Computed gap between filled and empty levels and maximum atomic spin moment of point defects in crystals that contain iodine

This memo covers 6 point defects in crystals that contain iodine. For each, gap between filled and empty levels and maximum atomic spin moment were calculated with LAK, using VASP 6.6.1. Before these calculations, the structures were relaxed with PBEsol.

```
crystal      crystal structure                                      defect  gap between filled and empty levels (eV)  max. spin moment of an atom (μB)
Cs2Mg2I3Br3              P-6m2  Cs vacancy (site 1 of 2), cell of 29 atoms                                      0.00                               0.1
Sb2S2IBr                     –                               25% Se, sheet                                      0.03                               0.2
Ca3PI3                  I4_132                  Te-doped, cell of 28 atoms                                      0.16                               0.3
CuI                   wurtzite                  Cd-doped, cell of 36 atoms                                      0.47                               0.3
Rb2PtI6                  Fm-3m                 I vacancy, cell of 35 atoms                                      0.12                               0.4
LiIO3                     P6_3                                     16.7% N                                      1.20                               0.6
```

The gap between filled and empty levels ranges from 0.00 eV for the Cs vacancy in Cs2Mg2I3Br3 to 1.20 eV for LiIO3 with 16.7% N. The trend is positive. Crystals whose maximum atomic spin moment is larger usually show a larger gap between filled and empty levels. The I vacancy in Rb2PtI6 and Cd-doped CuI go against this. The I vacancy in Rb2PtI6 has the larger maximum atomic spin moment (0.4 μB against 0.3 μB), yet its gap between filled and empty levels is smaller: 0.12 eV against 0.47 eV.